We run rSCAN calculations in GPAW 26.7.0 on 7 crystals of 5 elements and collect their band gaps in the table below. Before these calculations, each structure was relaxed with PBE. A note on the mass column. No calculation is needed for it. It comes from the chemical formula alone.

```
crystal              band gap (eV)  mean atomic mass (u)
CuAu2TeS3I (Cm)               0.73                101.02
TaWMo2Si4Ge4 (Imm2)           0.00                 79.96
AlGa3In2As5P (P1)             0.74                 72.61
Al3Ga2Sb2As2P (Cm)            0.65                 64.47
Li2CuTeS3I (Cm)               1.37                 53.51
RbKAl2Ge2O8 (P3)              4.32                 32.27
Li2Al2SiGe3O12 (P1)           4.28                 25.29
```

A rough rule holds in this set. A larger band gap tends to come with a lower mean atomic mass. Treat it as a tendency only. Not every pair follows the trend. For CuAu2TeS3I the band gap is 0.73 eV and the mean atomic mass is 101.02 u. For TaWMo2Si4Ge4 they are 0.00 eV and 79.96 u. So CuAu2TeS3I has the larger band gap, but its mean atomic mass is higher. For RbKAl2Ge2O8 the band gap is 4.32 eV. No crystal in the table goes above that. For TaWMo2Si4Ge4 it is 0.00 eV, and none goes below.